VASP calculations at the PBEsol level supplied the effective hole mass and formation energy of the 14 crystals of four elements collected here.

```
crystal     structure  hole mass (mₑ)  formation energy (eV/atom)
VZn2BO6            R3           2.125                       −1.99
Ca2NiMoO6       Fm-3m           0.644                       −2.24
NaLiB2C2        P-3m1           0.589                       −0.21
SrZrGa2O6         R32           2.117                       −2.49
TaPb2BiO6       Fm-3m           0.318                       −1.69
TaNbP2O10          Pm           3.313                       −2.23
NaScSn2O6      P4/mmm           1.473                       −1.89
Au6SbAsS6          R3           0.594                       −0.09
Ba2NbAlO6       Fm-3m           1.119                       −3.11
Zn2HgSeS2        P3m1           0.185                       −0.53
ZrHf2SnO8        Immm           1.843                       −3.12
ZnPb3SeS3          Pm           0.616                       −0.43
Na2BeSiO4          Pc           3.266                       −2.53
TaCu3TeSe3        R3m           0.487                       −0.42
```

Sorting the table by effective hole mass reveals a broad trend: crystals with a larger effective hole mass mostly have a lower formation energy. The rule does not hold for every pair. VZn2BO6 has a larger effective hole mass than Ba2NbAlO6 (2.125 mₑ against 1.119 mₑ), yet a higher formation energy (−1.99 eV/atom against −3.11 eV/atom). At the top stands Au6SbAsS6, whose formation energy of −0.09 eV/atom is the highest in the table. At the other end lies ZrHf2SnO8, at −3.12 eV/atom. Averaged over the 9 crystals that contain oxygen, the formation energy comes to −2.37 eV/atom. For the others it is −0.34 eV/atom.